Using Quantum ESPRESSO with PBEsol, we calculated the density, volume per atom and formation energy of 11 crystals of two elements. The table summarizes the values. The mean atomic mass in the table is not a result of the calculations. It follows directly from the formula.

| crystal | structure | density (g/cm³) | mean atomic mass (u) | volume per atom (Å³) | formation energy (eV/atom) |
|---|---|---|---|---|---|
| NiGe | CsCl type | 8.701 | 65.7 | 12.531 | −0.1188 |
| Pd3Ir | P2_1/m | 14.739 | 127.9 | 14.406 | 0.0894 |
| MgO | Pm-3n | 2.297 | 20.2 | 14.567 | −2.5914 |
| PtSi | P2_13 | 12.646 | 111.6 | 14.652 | −0.5285 |
| Pt2Si | antifluorite | 15.229 | 139.4 | 15.202 | −0.7330 |
| Ga3Pt | Pm-3n | 10.824 | 101.1 | 15.504 | −0.2976 |
| W4Mo | C2/m | 17.696 | 166.3 | 15.602 | −0.0052 |
| TaP4 | P4/mmm | 6.210 | 61.0 | 16.302 | −0.2868 |
| ZnCl2 | Pna2_1 | 3.002 | 45.4 | 25.129 | −1.1774 |
| LaTe | rock salt | 6.788 | 133.3 | 32.597 | −1.6030 |
| Cs2Te3 | Cmc2_1 | 5.104 | 129.7 | 42.205 | −0.7492 |

The formation energy ranges from −2.5914 eV/atom for MgO to 0.0894 eV/atom for Pd3Ir. In most cases, a higher formation energy goes together with a higher density. One exception: NiGe has a higher formation energy than Pt2Si (−0.1188 eV/atom against −0.7330 eV/atom), while the density of NiGe is lower (8.701 g/cm³ against 15.229 g/cm³).